Crystals of space group R3m: density and volume per atom

The table below covers 7 crystals of space group R3m. The density and volume per atom in it were calculated with PET-OMat-S+D3(BJ), using UPET 0.3.1. The mean atomic mass isn't something we calculated. It follows directly from the formula.

```
crystal	density (g/cm³)	volume per atom (Å³)	mean atomic mass (u)
AlBP2	2.6	15.7	25
Al4Sb3As	4.1	27.5	69
In4TeSe2S	5.4	29.8	97
BaSrTi2O6	5.5	12.6	42
ScSbTeSe2	5.7	26.2	90
MnBi2Te2Se2	7.5	28.2	127
Bi4Te3S3	7.5	29.3	131
```

So mean atomic mass and volume per atom tend to rise together, and a higher mean atomic mass generally means a larger volume per atom. Not every crystal fits, though. BaSrTi2O6 has a mean atomic mass of 42 u against 25 u for AlBP2, but its volume per atom, at 12.6 Å³, is smaller than the 15.7 Å³ of AlBP2. Among these crystals, In4TeSe2S has the largest volume per atom, 29.8 Å³, while BaSrTi2O6 has the smallest, 12.6 Å³.